### Crystals of two elements, calculated density and volume per atom

ABINIT calculations with PBE provided the density and volume per atom of the 12 crystals of two elements in the table. The mean atomic mass is determined by the formula and requires no calculation.

```
crystal     structure  density (g/cm³)  volume per atom (Å³)  mean atomic mass (u)
WC            WC type             15.4                 10.53                  97.9
TaN         rock salt             15.0                 10.77                  97.5
TaN           WC type             14.8                 10.92                  97.5
FePt           P4/mmm             14.7                 14.14                 125.5
PtSn        NiAs type             12.4                 20.96                 156.9
WSi2           I4/mmm              9.7                 13.68                  80.0
HgF2         fluorite              8.8                 14.93                  79.5
TiRh           P4/mmm              8.3                 15.01                  75.4
Al2Pt    antifluorite              7.9                 17.51                  83.0
YN          rock salt              5.8                 14.76                  51.5
ZrB         rock salt              5.7                 14.74                  51.0
SrCl2        fluorite              3.0                 29.07                  52.8
```

A larger volume per atom tends to accompany a lower density, though not in every case. PtSn departs from this tendency: its volume per atom is larger than that of ZrB (20.96 Å³ against 14.74 Å³), yet its density is higher (12.4 g/cm³ against 5.7 g/cm³). For PtSn, the larger volume per atom is more than offset by a higher mean atomic mass, 156.9 u compared with 51.0 u for ZrB, and PtSn is consequently denser than ZrB. Of the crystals listed, SrCl2 has the largest volume per atom (29.07 Å³) and WC the smallest (10.53 Å³). The 3 crystals that contain nitrogen have a mean volume per atom of 12.15 Å³, the others a mean of 16.73 Å³.